The table below lists the calculated longitudinal speed of sound, Poisson's ratio and volume per atom of 9 crystals of three elements. All values were obtained with LDA in GPAW 26.7.0.

| crystal | structure | longitudinal speed of sound (km/s) | Poisson's ratio | volume per atom (Å³) |
|---|---|---|---|---|
| Mg4TeSe3 | P-43m | 4.341 | 0.3611 | 26.887 |
| PbClF | P4/nmm | 3.577 | 0.3405 | 18.896 |
| HfPtSi | half-Heusler | 4.768 | 0.3247 | 18.014 |
| ZrCoP | half-Heusler | 6.850 | 0.2886 | 14.588 |
| TiSiO4 | Cmmm | 10.541 | 0.2666 | 8.947 |
| GaAlAs2 | P-4m2 | 5.388 | 0.2640 | 22.359 |
| Ca3PCl3 | Pm-3m | 6.042 | 0.2384 | 24.291 |
| YScN2 | P4/mmm | 8.605 | 0.2002 | 12.457 |
| Ti2AlB6 | R-3m | 11.524 | 0.1543 | 8.172 |

There is a broad tendency for the volume per atom to be smaller in crystals whose longitudinal speed of sound is higher. Compare Ca3PCl3 with PbClF. The longitudinal speed of sound is higher for Ca3PCl3 (6.042 km/s against 3.577 km/s), but the volume per atom of Ca3PCl3 is larger (24.291 Å³ against 18.896 Å³). Among these crystals, Mg4TeSe3 has the largest volume per atom at 26.887 Å³, while Ti2AlB6 has the smallest at 8.172 Å³.